Calculated band gaps of crystals of space group R-3m

For 6 crystals of space group R-3m we calculated the band gaps with r2SCAN+rVV10, using VASP 6.6.1. The results are collected in the table below. Prior to these calculations, all structures were relaxed with PBE+D3(BJ). The mean atomic mass given in the table is derived from the composition alone and is not a result of the calculations.

| crystal | band gap (eV) | mean atomic mass (u) |
|---|---|---|
| MgF2 | 7.5 | 20.8 |
| MgCl2 | 6.4 | 31.7 |
| MgBr2 | 5.2 | 61.4 |
| MgI2 | 3.8 | 92.7 |
| Bi2Te2S | 0.3 | 141.0 |
| Mo4Se3 | 0.0 | 88.7 |

- Crystals with a higher mean atomic mass generally have a smaller band gap.
- MgI2 and Mo4Se3 depart from this pattern: with 92.7 u against 88.7 u, MgI2 has the higher mean atomic mass, yet its band gap of 3.8 eV is larger than the 0.0 eV found for Mo4Se3.
- The band gap diminishes with each step down the group in the series MgF2 7.5 eV, MgCl2 6.4 eV, MgBr2 5.2 eV, MgI2 3.8 eV, in which all other elements are kept the same.